### Table of density of states near the Fermi level, Fermi velocity, elastic constant C12 and elastic constant C44 for crystals of two elements

Values of density of states near the Fermi level, Fermi velocity, elastic constant C12 and elastic constant C44 are given for 18 crystals of two elements. All were calculated with PBEsol in the unnamed plane-wave code.

```
crystal,DOS within 0.2 eV of the Fermi level (states/eV per atom),mean Fermi velocity (×10⁵ m/s),C12 (GPa),C44 (GPa)
TiW2 (CdI2 type),1.0,3.83,191.6,94.7
Ta3W (P4/mmm),1.0,5.73,188.1,72.0
NbCo3 (Cu3Au type),1.0,2.69,192.2,179.1
AlMo3 (Cu3Au type),0.8,4.46,237.5,79.8
AgPt (P4/mmm),0.7,5.49,111.5,60.8
Al2Co (antifluorite),0.6,5.67,85.8,48.8
SnSe (P4_2/mmc),0.6,5.75,15.9,0.7
In2Rh (P4/mmm),0.5,7.19,38.7,44.3
RhW (P4/mmm),0.5,7.65,104.4,208.5
YGa2 (P6/mmm),0.4,6.43,54.4,62.9
YC2 (P6/mmm),0.4,6.33,145.7,193.6
GaIn (CsCl type),0.4,14.41,51.2,9.1
PdSe (P4_2/mmc),0.4,2.45,51.6,7.7
NaAu2 (P6/mmm),0.2,12.70,78.6,11.2
Zn3Au (Cu3Au type),0.2,12.42,102.7,24.8
AlCu2 (I4/mmm),0.2,10.31,153.3,106.8
NaIn (Fd-3m),0.2,7.46,21.9,21.3
AlAg2 (I4/mmm),0.2,12.07,120.6,64.4
```

The table shows a tendency for the elastic constant C44 to be higher in crystals whose elastic constant C12 is higher. Against the trend, Ta3W, although its elastic constant C12 (188.1 GPa) is higher than that of RhW (104.4 GPa), has an elastic constant C44 of 72.0 GPa, which is lower than the 208.5 GPa of RhW. Mean elastic constant C12: 37.3 GPa for the 3 crystals that contain indium, 122.3 GPa for the rest.